Crystals of space group Pa-3 that contain arsenic: lattice parameter a and density

The table holds the lattice parameter a and density of 7 crystals of space group Pa-3 that contain arsenic. All values are my own calculations with PBE, run in VASP.

```
crystal  a (Å)  density (g/cm³)
AlAs      7.02              3.9
InAs      7.56              5.8
NiAs2     5.80              7.1
AgAs2     6.34              6.7
NbAs2     6.37              6.2
PdAs2     6.08              7.6
PtAs2     6.06             10.3
```

InAs has the largest lattice parameter a in the table, 7.56 Å, and NiAs2 the smallest, 5.80 Å. There is a tendency for the lattice parameter a to be smaller in crystals whose density is higher, but it does not hold for every pair. InAs does not fit this: its density is higher than that of AlAs (5.8 g/cm³ against 3.9 g/cm³), yet its lattice parameter a is larger (7.56 Å against 7.02 Å). Along NiAs2 5.80 Å, PdAs2 6.08 Å, PtAs2 6.06 Å I see no steady trend in the lattice parameter a.